## Table of lattice parameter a, Poisson's ratio, bulk modulus and maximum zone-centre phonon frequency without LO shift for crystals of space group Pm-3 that contain molybdenum

In this experiment 6 crystals of space group Pm-3 that contain molybdenum were calculated with MACE-MPA-0 in MACE, and their lattice parameter a, Poisson's ratio, bulk modulus and maximum zone-centre phonon frequency without LO shift are set out below.

```
crystal  a (Å)  Poisson's ratio  bulk modulus (GPa)  max. phonon at Γ, no LO shift (cm⁻¹)
AlGaMo6  4.972            0.329               272.1                                   318
CoCuMo6  4.924            0.345               262.6                                   222
CuPtMo6  4.981            0.374               296.9                                   181
CoPtMo6  4.959            0.370               274.3                                   206
Mo6SiAs  4.945            0.377               274.4                                   287
PtIrMo6  4.986            0.385               294.7                                   155
```

No crystal in the table exceeds CuPtMo6 in bulk modulus (296.9 GPa), and none falls below CoCuMo6 (262.6 GPa). The Poisson's ratio and the bulk modulus broadly go together: crystals whose Poisson's ratio is higher mostly have a higher bulk modulus.

The tendency fails for CoCuMo6 relative to AlGaMo6: the Poisson's ratio is higher for CoCuMo6 (0.345, as against 0.329), whereas the bulk modulus is lower (262.6 GPa, as against 272.1 GPa). Averaged over the 3 crystals that contain platinum, the bulk modulus is 288.6 GPa, against 269.7 GPa for the others.